The following table contains calculated values of the volume per atom and density of states near the Fermi level for 7 crystals of space group P-6m2. The calculations were performed in GPAW 26.7.0 with LDA. It should be kept in mind that the mean atomic mass follows from the composition and was not calculated.

```
crystal     volume per atom (Å³)  mean atomic mass (u)  DOS within 0.2 eV of the Fermi level (states/eV per atom)
TaVC2                     10.016                    64                                                       0.94
NbSeS                     19.446                    68                                                       0.88
CrBC                       7.045                    25                                                       0.70
Ag3Sn                     18.061                   111                                                       0.27
BaAuAs                    26.091                   136                                                       0.26
HfTiN2                    10.166                    64                                                       0.26
Hf2Be2AlSb                15.643                    87                                                       0.16
```

- A tendency is apparent: where the mean atomic mass is higher, the volume per atom is usually larger as well.
- The tendency is not followed by Ag3Sn and NbSeS. Here Ag3Sn has the higher mean atomic mass, 111 u compared with 68 u, while its volume per atom of 18.061 Å³ is smaller than the value of 19.446 Å³ for NbSeS.
- At 26.091 Å³, the volume per atom of BaAuAs is the largest in this set. That of CrBC, at 7.045 Å³, is the smallest.

As is usual for LDA, the volumes are slightly smaller than measured. The densities are correspondingly slightly too high.